### Computed density of states near the Fermi level, formation energy, volume per atom and density of selected crystals of three elements

The table lists the density of states near the Fermi level, formation energy, volume per atom and density of 13 crystals of three elements, calculated with PBEsol in VASP.

```
crystal          structure  DOS within 0.2 eV of the Fermi level (states/eV per atom)  formation energy (eV/atom)  volume per atom (Å³)  density (g/cm³)
SiSnPb                C2/m                                                      0.400                      0.2432                 27.22             7.20
SrAl2In2              Imm2                                                      0.251                     −0.2394                 24.87             4.96
VPbSe3    cubic perovskite                                                      0.907                     −0.2758                 22.88             7.19
GaCoSn                I4mm                                                      0.711                      0.0398                 16.80             8.15
ScGa3B3                R3m                                                      0.356                      0.2734                 16.36             4.15
CoCuSn            P6_3/mmc                                                      0.691                      0.1147                 13.86             9.63
Al3NiRu2            P4/mmm                                                      0.588                     −0.6727                 12.76             7.41
RuBiO3                P4mm                                                      0.489                     −0.9113                 12.56             9.47
Al5Ni4Cu             P-6m2                                                      0.395                     −0.4089                 12.40             5.80
CoRuSi2               P2_1                                                      0.591                     −0.6657                 11.87             7.56
YCuO3     cubic perovskite                                                      0.204                     −1.9424                 10.42             6.39
TaCrC2              P4/mmm                                                      0.605                     −0.1992                 10.02            10.65
B3Sb2N5                R3m                                                      0.275                     −0.0465                  9.45             6.08
```

For most crystals in the table, a higher density corresponds to a higher density of states near the Fermi level. RuBiO3 has a higher density than VPbSe3 (9.47 g/cm³ against 7.19 g/cm³), but its density of states near the Fermi level is lower (0.489 states/eV per atom against 0.907 states/eV per atom). The density ranges from 4.15 g/cm³ for ScGa3B3 to 10.65 g/cm³ for TaCrC2. For SiSnPb and VPbSe3, the density is nearly the same (7.20 g/cm³, 7.19 g/cm³), whereas the density of states near the Fermi level is 0.400 states/eV per atom for SiSnPb and 0.907 states/eV per atom for VPbSe3.